Each row holds one of 12 point defects in crystals that contain molybdenum, with its distance to the site's neighbours and change in volume per atom as calculated by TPSS in VASP 6.6.1.

| crystal | crystal structure | defect | mean distance to neighbours (Å) | change in volume (%) |
|---|---|---|---|---|
| W2Mo3N5 | P-6m2 | 25% Hf | 2.30 | 1.419 |
| MoN | P6_3mc | 12.5% Sn | 2.30 | 3.516 |
| W2MoN3 | Amm2 | 16.7% P, +1% biaxial strain in the (001) plane | 2.32 | 5.068 |
| TaWMo2P4 | Pmm2 | 25% B | 2.37 | -5.276 |
| Ta2AlMoN2 | P4mm | S-doped, cell of 24 atoms | 2.43 | 4.003 |
| Ta3Mo3N4 | P4mm | 25% P | 2.62 | 10.670 |
| WMoSi2Ge2 | P4mm | 25% Ga | 2.68 | -0.051 |
| AlNiCuMo | P4mm | 25% Ag | 2.73 | 3.214 |
| WMoSi3Ge | P4mm | 16.7% In, +0.75% biaxial strain in the (001) plane | 2.73 | 3.651 |
| W5Mo2 | I4/mmm | 25% Nb | 2.76 | 0.990 |
| PtMo3 | Pm-3n | 25% Au | 2.81 | 0.583 |
| HfTiMo2Si4 | Pmm2 | 25% Ge | 2.86 | 1.903 |

At 10.670 %, the change in volume per atom of Ta3Mo3N4 with 25% P is the largest in the table. TaWMo2P4 with 25% B sits at the other end with -5.276 %. Knowing the distance to the site's neighbours of a crystal here tells little about its change in volume per atom. Averaged over the 5 crystals that contain nitrogen, the change in volume per atom comes to 4.935 %. The other crystals give a mean of 0.716 %.